Electron affinity, minimum direct gap and surface energy of films with (11-20) faces

The table below has 10 films with (11-20) faces in it. The columns are electron affinity, minimum direct gap and surface energy. None of it is measured. It all comes from PBE runs in Quantum ESPRESSO 7.5.

| crystal | crystal structure | film | electron affinity (eV) | minimum direct gap (eV) | surface energy (J/m²) |
|---|---|---|---|---|---|
| CuScO2(11-20) | P6_3/mmc | 6.5 Å | 2.2 | 2.3 | 0.91 |
| SrCaCu2Sb2(11-20) | P-3m1 | 4.5 Å | 3.0 | 1.0 | 0.73 |
| Y2Se2S(11-20) | P-6m2 | 8.8 Å | 3.3 | 0.8 | 0.60 |
| MgZn4S5(11-20) | R3m | 7.8 Å | 3.5 | 2.7 | 0.41 |
| Ga4As3P(11-20) | R3m | 4.0 Å | 3.7 | 1.8 | 0.45 |
| Zn2SeS(11-20) | P3m1 | 7.9 Å | 3.7 | 2.3 | 0.28 |
| GaInP2(11-20) | P3m1 | 4.0 Å | 3.7 | 2.0 | 0.44 |
| CuAgBr2(11-20) | P3m1 | 8.3 Å | 4.0 | 1.3 | 0.01 |
| GaInAsN(11-20) | R3m | 7.6 Å | 4.5 | 0.6 | 0.52 |
| AlInS3(11-20) | R3c | 12.7 Å | 4.9 | 1.5 | 0.40 |

- For the surface energy, the two ends are CuScO2(11-20) at 0.91 J/m² and CuAgBr2(11-20) at 0.01 J/m².
- The electron affinity and the surface energy mostly pull in opposite directions. The crystals with the larger electron affinity tend to have the lower surface energy.
- The trend isn't perfect. Compare GaInAsN(11-20) with MgZn4S5(11-20). Electron affinity: 4.5 eV and 3.5 eV. Surface energy: 0.52 J/m² and 0.41 J/m². So GaInAsN(11-20) has the larger electron affinity, but its surface energy is higher.
- One more case is AlInS3(11-20) against CuAgBr2(11-20). The electron affinity goes 4.9 eV for AlInS3(11-20) and 4.0 eV for CuAgBr2(11-20). The surface energy goes 0.40 J/m² for AlInS3(11-20) and 0.01 J/m² for CuAgBr2(11-20). So AlInS3(11-20) has the larger electron affinity, but its surface energy is higher.